Calculated minimum direct gap and density of crystals that contain beryllium

The table lists the minimum direct gap and density of 8 crystals that contain beryllium. All values were calculated with MS2 in GPAW 26.7.0.

| crystal | structure | minimum direct gap (eV) | density (g/cm³) |
|---|---|---|---|
| BeSO4 | I-4 | 7.9 | 2.48 |
| MgBeSe2 | P3m1 | 3.4 | 3.69 |
| NaBeP | P6_3/mmc | 2.3 | 2.06 |
| NaBeAs | P6_3/mmc | 2.0 | 3.18 |
| NaBeSb | P6_3/mmc | 1.8 | 3.73 |
| Be2GaN2Cl | P-6m2 | 1.4 | 4.20 |
| BeSiAs2 | I-42d | 1.4 | 4.11 |
| NaBeBi | P6_3/mmc | 1.1 | 5.47 |

Of all entries, NaBeBi has the highest density (5.47 g/cm³). NaBeP has the lowest (2.06 g/cm³). Where the density is higher, the minimum direct gap is usually smaller. BeSO4 and NaBeP go against this tendency. The density of BeSO4 is higher (2.48 g/cm³ against 2.06 g/cm³), yet its minimum direct gap is larger (7.9 eV against 2.3 eV). In the series NaBeP 2.06 g/cm³, NaBeAs 3.18 g/cm³, NaBeSb 3.73 g/cm³, NaBeBi 5.47 g/cm³, the density increases at every step.